# Computed change in volume per atom and maximum gap near the Fermi level for point defects in crystals that contain barium

Take 13 point defects in crystals that contain barium. Their change in volume per atom and maximum gap near the Fermi level, as listed below, were obtained from PBE calculations in VASP.

| crystal | crystal structure | defect | change in volume (%) | max. gap near the Fermi level (eV) |
|---|---|---|---|---|
| Ba2TaAlO6 | P4/mmm | Pb-doped, cell of 40 atoms | 9.1 | 0.43 |
| Ba2ZrTiO6 | Fm-3m | Sc-doped, cell of 40 atoms | 1.9 | 2.31 |
| BaCd2P2 | P-3m1 | Ge-doped, cell of 30 atoms | 0.8 | 0.45 |
| Ba2SnS4 | P2_1/c | As-doped, cell of 28 atoms | 0.3 | 0.93 |
| BaMgSe2 | R-3m | As-doped, cell of 28 atoms | 0.3 | 1.05 |
| Ba2ZrSnO6 | P4/mmm | Sc-doped, cell of 40 atoms | 0.0 | 2.00 |
| BaMgCl2F2 | Cm | O-doped, cell of 24 atoms | -0.2 | 3.26 |
| BaSi2 | Pnma | As-doped, cell of 24 atoms | -0.2 | 0.76 |
| Ba2SrTi3O9 | P3m1 | Fe-doped, cell of 30 atoms | -0.3 | 0.81 |
| Ba2YTaO6 | Fm-3m | W-doped, cell of 40 atoms | -0.5 | 2.87 |
| BaTiH2Se2 | Pmm2 | P-doped, cell of 24 atoms | -0.9 | 0.35 |
| BaMg2Bi2 | P-3m1 | La-doped, cell of 30 atoms | -1.1 | 0.51 |
| BaSnO3 | cubic perovskite | Al-doped, cell of 40 atoms | -1.8 | 0.79 |

Pb-doped Ba2TaAlO6 has the largest change in volume per atom here, 9.1 %. Al-doped BaSnO3 has the smallest, -1.8 %. Now compare the change in volume per atom with the maximum gap near the Fermi level. In this table there is no clear relation between them.